# Calculated mean nearest-neighbour distance and density of states near the Fermi level of crystals of space group P-3m1

The table below lists the calculated mean nearest-neighbour distance and density of states near the Fermi level of 12 crystals of space group P-3m1, obtained with PBEsol in Quantum ESPRESSO 7.5. Calculations of this kind do not tell us whether all of these crystals can actually be made, and some of them exist only on paper.

```json
[
  {"crystal": "HfTa2C3", "mean nearest-neighbour distance (Å)": 2.237, "DOS within 0.2 eV of the Fermi level (states/eV per atom)": 0.272},
  {"crystal": "TiMo2CN2", "mean nearest-neighbour distance (Å)": 2.123, "DOS within 0.2 eV of the Fermi level (states/eV per atom)": 0.484},
  {"crystal": "Zr4Sn2CN", "mean nearest-neighbour distance (Å)": 2.471, "DOS within 0.2 eV of the Fermi level (states/eV per atom)": 0.406},
  {"crystal": "AgAuO2", "mean nearest-neighbour distance (Å)": 2.292, "DOS within 0.2 eV of the Fermi level (states/eV per atom)": 0.600},
  {"crystal": "Ti3PO2", "mean nearest-neighbour distance (Å)": 2.191, "DOS within 0.2 eV of the Fermi level (states/eV per atom)": 0.701},
  {"crystal": "Ti3NO2", "mean nearest-neighbour distance (Å)": 2.091, "DOS within 0.2 eV of the Fermi level (states/eV per atom)": 0.519},
  {"crystal": "Na2CuO2", "mean nearest-neighbour distance (Å)": 2.196, "DOS within 0.2 eV of the Fermi level (states/eV per atom)": 0.421},
  {"crystal": "Ti4Al2CN", "mean nearest-neighbour distance (Å)": 2.263, "DOS within 0.2 eV of the Fermi level (states/eV per atom)": 0.439},
  {"crystal": "Si2Sn", "mean nearest-neighbour distance (Å)": 2.451, "DOS within 0.2 eV of the Fermi level (states/eV per atom)": 0.320},
  {"crystal": "TiAl2", "mean nearest-neighbour distance (Å)": 2.813, "DOS within 0.2 eV of the Fermi level (states/eV per atom)": 0.931},
  {"crystal": "Al2PbC2", "mean nearest-neighbour distance (Å)": 2.208, "DOS within 0.2 eV of the Fermi level (states/eV per atom)": 0.222},
  {"crystal": "Ti3AsO2", "mean nearest-neighbour distance (Å)": 2.202, "DOS within 0.2 eV of the Fermi level (states/eV per atom)": 0.800}
]
```

The highest density of states near the Fermi level in the table belongs to TiAl2 (0.931 states/eV per atom), and the lowest to Al2PbC2 (0.222 states/eV per atom). For these crystals, the density of states near the Fermi level and the mean nearest-neighbour distance appear to vary independently of each other.

Down the group, the density of states near the Fermi level increases step by step: Ti3NO2 0.519 states/eV per atom, Ti3PO2 0.701 states/eV per atom, Ti3AsO2 0.800 states/eV per atom. The 6 crystals that contain titanium have a mean density of states near the Fermi level of 0.646 states/eV per atom, compared with 0.373 states/eV per atom for the rest.